Calculated distance to the site's neighbours and change in volume per atom of iron-doped crystals

This section reports the distance to the site's neighbours and change in volume per atom of 13 iron-doped crystals. The values were computed at the MACE-MPA-0 level using MACE 0.3.16.

```
crystal	crystal structure	defect	mean distance to neighbours (Å)	change in volume (%)
SrMn2O4	I4_1/a	Fe-doped, cell of 28 atoms	1.949	0.0
Sr2PdO3	Immm	Fe-doped, cell of 30 atoms	1.995	0.1
BaTiO3	Pmm2	Fe-doped, −3% biaxial strain in the (100) plane, cell of 40 atoms	2.035	0.2
ReTeS	F-43m	Fe-doped, cell of 24 atoms	2.225	-0.6
Si	Cmcm	Fe-doped, cell of 36 atoms	2.287	-2.4
NaBeAs	P6_3/mmc	Fe-doped, cell of 24 atoms	2.311	2.1
Zr3Co2Ni2Si5	Pmm2	Fe-doped, cell of 24 atoms	2.452	-0.2
Co5Ni4	I4/mmm	Fe-doped, cell of 27 atoms	2.491	0.3
Co3IrSi4	R3	Fe-doped, cell of 32 atoms	2.535	-1.6
Al3NiCu	P3m1	Fe-doped, cell of 45 atoms	2.541	0.0
AlCo	R-3m	Fe-doped, cell of 32 atoms	2.597	0.3
ZnTe	wurtzite	Fe-doped, cell of 36 atoms	2.650	-0.4
Ta3Ru	P4/mmm	Fe-doped, cell of 32 atoms	2.762	-0.4
```

The change in volume per atom ranges from −2.4 % for Fe-doped Si to 2.1 % for Fe-doped NaBeAs. The change in volume per atom and the distance to the site's neighbours appear to vary independently of each other within this set. Averaged over the 3 crystals that contain silicon, the change in volume per atom is −1.4 %. The remaining crystals average 0.2 %.